Below are the ionisation energy, surface energy and band gap for 10 films with (11-20) faces. All values are my own calculations, done with PW91 in SIESTA 5.4.2.

\begin{tabular}{lrrrrr}
\hline
crystal & crystal structure & film & ionisation energy (eV) & surface energy (J/m²) & band gap (eV) \\
\hline
In2PN(11-20) & P3m1 & 5.8 Å & 5.146 & 0.57 & 0.6 \\
ZnCdTe2(11-20) & R3m & 6.8 Å & 5.314 & 0.26 & 1.7 \\
MgZnO2(11-20) & P3m1 & 6.6 Å & 5.822 & 1.26 & 2.3 \\
SiPbC2(11-20) & P3m1 & 5.1 Å & 4.485 & 0.84 & 0.3 \\
MgSe(11-20) & wurtzite & 10.5 Å & 6.310 & 0.46 & 2.8 \\
Cd2SeS(11-20) & R-3m & 8.0 Å & 5.096 & 0.53 & 0.3 \\
CdHgTeSe(11-20) & R3m & 4.6 Å & 5.387 & 0.21 & 1.8 \\
MgTe(11-20) & wurtzite & 6.8 Å & 5.750 & 0.34 & 2.8 \\
Al2PN(11-20) & R3m & 3.4 Å & 5.775 & 0.51 & 2.7 \\
CuCl(11-20) & wurtzite & 5.7 Å & 5.562 & 0.02 & 2.2 \\
\hline
\end{tabular}

I get the highest ionisation energy for MgSe(11-20), at 6.310 eV, and the lowest ionisation energy for SiPbC2(11-20), at 4.485 eV. As a rule in this table, a larger band gap goes together with a higher ionisation energy.

MgTe(11-20) and MgZnO2(11-20) go against this. MgTe(11-20) has the larger band gap of the two, 2.8 eV compared with 2.3 eV, but its ionisation energy, 5.750 eV, is lower than the 5.822 eV of MgZnO2(11-20). Averaged over the 3 crystals that contain magnesium, the ionisation energy is 5.961 eV. For the rest it is 5.252 eV.